The table below lists the minimum direct gaps of 14 crystals that contain yttrium, as calculated with PBE in Quantum ESPRESSO. Before these calculations, the structures were relaxed with a different method, PBEsol. The mean atomic mass is given for reference. It is determined by the formula rather than by the calculations.

| crystal | structure | mean atomic mass (u) | minimum direct gap (eV) |
|---|---|---|---|
| Y3Sn6N11 | P4bm | 56.65 | 0.992 |
| YAl3N4 | C2/m | 28.23 | 1.890 |
| LaYO3 | P3m1 | 55.16 | 4.463 |
| YAl2N3 | Cmc2_1 | 30.82 | 2.473 |
| YAlO3 | R3 | 32.78 | 4.159 |
| LaYSi2O7 | C2 | 36.00 | 4.929 |
| LaYAl2O6 | P-3m1 | 37.78 | 3.822 |
| Y3Sc2GaN6 | P3m1 | 42.53 | 0.917 |
| YScGaInN4 | P2/m | 46.80 | 0.325 |
| KYSn2O6 | P4/mmm | 46.14 | 2.258 |
| YTaO4 | P2/c | 55.64 | 4.484 |
| LaYO3 | P2_1/m | 55.16 | 4.208 |
| Y3InN4 | P4/mmm | 54.70 | 0.483 |
| YGaN2 | Cm | 46.66 | 1.445 |

- Among these crystals, LaYSi2O7 has the largest minimum direct gap and YScGaInN4 the smallest.
- In this table, the mean atomic mass and the minimum direct gap show no clear relation to each other.
- For YTaO4 and Y3InN4, the mean atomic masses are nearly equal (55.64 u, 54.70 u), whereas the minimum direct gaps, 4.484 eV and 0.483 eV, differ markedly.